# Crystals of space group I-42d: mean nearest-neighbour distance and band gap

This table gives mean nearest-neighbour distance and band gap for 15 crystals of space group I-42d. None of these values are measured. They come from MS1 calculations carried out in VASP.

| crystal | mean nearest-neighbour distance (Å) | band gap (eV) |
|---|---|---|
| SiS2 | 2.138 | 3.9 |
| CaTiN2 | 2.055 | 3.0 |
| MgGeP2 | 2.386 | 2.0 |
| TiZnN2 | 1.960 | 2.0 |
| CdSiP2 | 2.336 | 1.8 |
| Al2GeSe | 2.468 | 1.7 |
| MgGeAs2 | 2.492 | 1.2 |
| CdSnP2 | 2.546 | 0.7 |
| AlAuTe2 | 2.666 | 0.5 |
| SiSnP2 | 2.400 | 0.0 |
| InAuTe2 | 2.735 | 0.0 |
| GeSnAs2 | 2.556 | 0.0 |
| SiSnAs2 | 2.502 | 0.0 |
| GaAuTe2 | 2.672 | 0.0 |
| GePbAs2 | 2.573 | 0.0 |

MgGeP2 and SiSnP2 have nearly the same mean nearest-neighbour distance (2.386 Å and 2.400 Å) but clearly different band gaps: 2.0 eV and 0.0 eV. Crystals with a larger mean nearest-neighbour distance mostly have a smaller band gap, though this is a tendency and not a strict rule. The trend does not hold for CdSnP2 and SiSnP2. The mean nearest-neighbour distance is 2.546 Å for CdSnP2 and 2.400 Å for SiSnP2, while the band gap is 0.7 eV and 0.0 eV respectively, so the band gap of CdSnP2 is larger.